Table of minimum direct gaps for crystals of space group Pm that contain nitrogen

What follows is a table of minimum direct gaps for 9 crystals of space group Pm that contain nitrogen, computed with SIESTA 5.4.2 at the RPBE level. Structural relaxation was done in a separate, earlier step with PBEsol, and the values here were computed on the resulting structures. The column with the mean atomic mass is taken from the formula of each crystal rather than from the calculations.

| crystal | minimum direct gap (eV) | mean atomic mass (u) |
|---|---|---|
| Mo2Sn2N5F5 | 0.42 | 42.5 |
| Sc4GaInN6 | 1.12 | 37.4 |
| Si2GeSn3N8 | 1.45 | 42.6 |
| Sc3BN4 | 0.97 | 25.2 |
| HfSi4GeN8 | 2.97 | 34.0 |
| Zr3Si2GeN8 | 1.75 | 36.8 |
| Hf3Si2GeN8 | 2.13 | 55.5 |
| YSc4InN6 | 0.56 | 39.0 |
| Sc4AlInN6 | 0.92 | 33.8 |

Among the crystals listed, the largest minimum direct gap belongs to HfSi4GeN8 (2.97 eV) and the smallest minimum direct gap to Mo2Sn2N5F5 (0.42 eV). In this table, the mean atomic mass and the minimum direct gap show no clear relation to each other. For the 4 crystals that contain germanium, the mean minimum direct gap comes to 2.08 eV, against 0.80 eV for the other entries. With mean atomic masses of 34.0 u and 33.8 u, HfSi4GeN8 and Sc4AlInN6 are almost alike in this respect, yet their minimum direct gaps differ clearly, at 2.97 eV and 0.92 eV.